Worked example on crystals of three elements: density, effective electron mass and volume per atom

In the table, 17 crystals of three elements appear with their density, effective electron mass and volume per atom. Each value was calculated with r2SCAN in VASP.

| crystal | structure | density (g/cm³) | electron mass (mₑ) | volume per atom (Å³) |
|---|---|---|---|---|
| MgZn2Te3 | Imm2 | 4.9 | 0.145 | 30.23 |
| Pt8SeS7 | P1 | 11.0 | 0.686 | 17.53 |
| In2CdS4 | Ama2 | 4.3 | 0.220 | 26.25 |
| PbAs2O6 | P-31m | 6.6 | 0.367 | 12.73 |
| Cu3AgCl4 | P-43m | 4.4 | 0.270 | 20.88 |
| HfGaAu | half-Heusler | 12.3 | 0.423 | 19.98 |
| Rb4SiO4 | P-1 | 4.0 | 0.451 | 20.09 |
| TaSbO5 | Cmcm | 5.0 | 0.429 | 18.21 |
| LiAuTe4 | P2/c | 6.6 | 0.216 | 29.90 |
| Mg5SeS4 | Imm2 | 2.3 | 0.263 | 23.25 |
| Li4Br3Cl | Pm-3m | 3.2 | 0.396 | 19.37 |
| LiBO2 | P2_1/c | 2.3 | 0.626 | 9.14 |
| Ba3GeSe4 | P4/mmm | 4.9 | 0.242 | 33.72 |
| BaPdTe | I4_1md | 6.9 | 0.148 | 29.59 |
| Mg2Zn5O7 | R3m | 4.9 | 0.257 | 11.85 |
| Ga3In2As5 | Cm | 5.4 | 0.029 | 24.94 |
| Zr2TiO6 | P-3m1 | 5.8 | 2.001 | 10.43 |

As a rule, though not without exceptions, the crystals with the larger volume per atom were those with the smaller effective electron mass. This did not hold for Rb4SiO4 and Mg2Zn5O7. Although the volume per atom was larger for Rb4SiO4 (20.09 Å³) than for Mg2Zn5O7 (11.85 Å³), the effective electron mass of Rb4SiO4 (0.451 mₑ) was larger than that of Mg2Zn5O7 (0.257 mₑ). In this set, the effective electron mass ranged from 0.029 mₑ for Ga3In2As5 to 2.001 mₑ for Zr2TiO6.